### Results for crystals of space group R-3m that contain oxygen: net spin moments per atom

Below are 10 crystals of space group R-3m that contain oxygen with their net spin moments per atom, as calculated in VASP with PBE. Keep in mind that the mean atomic mass is worked out from the formula alone.

\begin{tabular}{lrr}
\hline
crystal & net moment per atom (μB) & mean atomic mass (u) \\
\hline
MgCuO2 & 0.250 & 30 \\
Ca8ZnCuO10 & 0.050 & 30 \\
CaNi4O8 & 0.141 & 31 \\
CaCo4O8 & 0.154 & 31 \\
Sc3GaCu2O8 & 0.143 & 33 \\
NiCu5O8 & 0.270 & 36 \\
Mn3Cu2O5 & 1.300 & 37 \\
CoNiO2 & 0.250 & 37 \\
YMn2O4 & 1.286 & 38 \\
RbErO2 & 0.750 & 71 \\
\hline
\end{tabular}

In terms of net spin moment per atom, Ca8ZnCuO10 sits at the low end with 0.050 μB and Mn3Cu2O5 at the high end with 1.300 μB. There is a rough trend that the net spin moment per atom is larger where the mean atomic mass is higher. The trend breaks for Sc3GaCu2O8 and MgCuO2. Sc3GaCu2O8 has a mean atomic mass of 33 u and MgCuO2 one of 30 u, yet the net spin moment per atom is 0.143 μB for Sc3GaCu2O8 and 0.250 μB for MgCuO2, so smaller for Sc3GaCu2O8. Likewise, RbErO2 has the higher mean atomic mass when set against Mn3Cu2O5 (71 u and 37 u), yet its net spin moment per atom is smaller, with 0.750 μB for RbErO2 and 1.300 μB for Mn3Cu2O5. The mean net spin moment per atom is 0.115 μB for the 3 crystals that contain calcium and 0.607 μB for all other crystals in the table.